**Point defects in crystals that contain nickel compared by maximum atomic spin moment, density of states near the Fermi level and distance to the site's neighbours**

Using VASP at the PBEsol level, we computed the maximum atomic spin moment, density of states near the Fermi level and distance to the site's neighbours of 9 point defects in crystals that contain nickel. The table collects these results.

<table>
<tr><th>crystal</th><th>crystal structure</th><th>defect</th><th>max. spin moment of an atom (μB)</th><th>DOS within 0.4 eV of the Fermi level (states/eV per atom)</th><th>mean distance to neighbours (Å)</th></tr>
<tr><td>MnNi2Sn</td><td>Heusler</td><td>25% In</td><td>3.49</td><td>0.66</td><td>2.60</td></tr>
<tr><td>FeCoNiPd</td><td>Pmmm</td><td>25% Cu</td><td>2.89</td><td>0.79</td><td>2.58</td></tr>
<tr><td>YNi5</td><td>P6/mmm</td><td>Hf-doped, cell of 36 atoms</td><td>0.26</td><td>1.19</td><td>2.93</td></tr>
<tr><td>Co3Ni4Sn4</td><td>P3m1</td><td>6.25% Fe</td><td>2.69</td><td>0.91</td><td>2.71</td></tr>
<tr><td>Co5Ni4Pd</td><td>P3m1</td><td>25% Fe</td><td>2.33</td><td>1.18</td><td>2.50</td></tr>
<tr><td>Co3Ni3Pt2</td><td>P4mm</td><td>8.33% Zn</td><td>1.79</td><td>1.21</td><td>2.58</td></tr>
<tr><td>NiPd</td><td>R-3m</td><td>6.25% In</td><td>0.79</td><td>1.42</td><td>2.66</td></tr>
<tr><td>NiMoSi</td><td>half-Heusler</td><td>12.5% Ga</td><td>0.93</td><td>1.10</td><td>2.46</td></tr>
<tr><td>FeCoNiPt</td><td>Pmmm</td><td>25% Cu</td><td>2.88</td><td>0.81</td><td>2.59</td></tr>
</table>

The distance to the site's neighbours is largest for Hf-doped YNi5, at 2.93 Å, and smallest for NiMoSi with 12.5% Ga, at 2.46 Å. In this table the maximum atomic spin moment and the distance to the site's neighbours show no clear relation to each other.